**Calculated band gap and effective hole mass of crystals of space group P4/mmm**

The table below lists the calculated band gap and effective hole mass of 6 crystals of space group P4/mmm. All values were obtained with PBE in SIESTA 5.4.2. The crystal structures used here had been relaxed beforehand with a different method, PBEsol.

| crystal | band gap (eV) | hole mass (mₑ) |
|---|---|---|
| Rb2ScAgCl6 | 1.7 | 0.80 |
| Sr2ZrTiO6 | 1.8 | 1.35 |
| BaZrAl2O6 | 1.7 | 0.82 |
| HfTiPb2O6 | 1.7 | 0.43 |
| Hf3SnPb2O9 | 2.2 | 0.47 |
| LaLu2YO6 | 1.1 | 0.82 |

The band gap ranges from 1.1 eV for LaLu2YO6 up to 2.2 eV for Hf3SnPb2O9. Sorting the crystals by effective hole mass brings no visible order to their band gap.

With PBE, calculated band gaps tend to fall below the measured values.